We calculated the maximum atomic spin moments of 18 crystals that contain manganese with PBEsol, using GPAW 26.7.0. The table collects the results. The mean atomic mass is not a calculated result. It follows from the formula.

<table>
<tr><th>crystal</th><th>structure</th><th>max. spin moment of an atom (μB)</th><th>mean atomic mass (u)</th></tr>
<tr><td>Mn3GaCo3Si</td><td>P4mm</td><td>1.95</td><td>55</td></tr>
<tr><td>NbMn2FeO6</td><td>R3</td><td>3.90</td><td>35</td></tr>
<tr><td>MnMo</td><td>Cmmm</td><td>1.48</td><td>75</td></tr>
<tr><td>Mn2Al2SiGe</td><td>P4/nmm</td><td>1.87</td><td>44</td></tr>
<tr><td>MnZnSe2</td><td>Cm</td><td>3.97</td><td>70</td></tr>
<tr><td>Na2MnF4</td><td>I4/mmm</td><td>4.36</td><td>25</td></tr>
<tr><td>Mn3Fe13</td><td>P4/mmm</td><td>2.27</td><td>56</td></tr>
<tr><td>MnCo5Ni2</td><td>I4/mmm</td><td>2.37</td><td>58</td></tr>
<tr><td>Lu2MnS4</td><td>spinel</td><td>4.11</td><td>76</td></tr>
<tr><td>Mn4Si3Ge</td><td>R3</td><td>1.04</td><td>47</td></tr>
<tr><td>KMnSe2</td><td>C2/c</td><td>2.73</td><td>63</td></tr>
<tr><td>MnCdO3</td><td>I4/mcm</td><td>2.52</td><td>43</td></tr>
<tr><td>MnCoPd3Pt3</td><td>P-4m2</td><td>3.62</td><td>127</td></tr>
<tr><td>MnS</td><td>wurtzite</td><td>4.17</td><td>43</td></tr>
<tr><td>MnFe2Ni5Pt4</td><td>P4mm</td><td>3.33</td><td>103</td></tr>
<tr><td>MnBe3CdAu3</td><td>R3</td><td>3.55</td><td>98</td></tr>
<tr><td>MnCoF4</td><td>Cmmm</td><td>4.38</td><td>32</td></tr>
<tr><td>Mn2NiCuBiSb</td><td>Pmm2</td><td>3.77</td><td>94</td></tr>
</table>

Sorting by maximum atomic spin moment does not bring the mean atomic mass into any clear order. Mean maximum atomic spin moment: 1.62 μB for the 3 crystals that contain silicon, 3.37 μB for all others.

Some of these crystals exist only on paper, and calculations like these do not tell whether all of them can be made.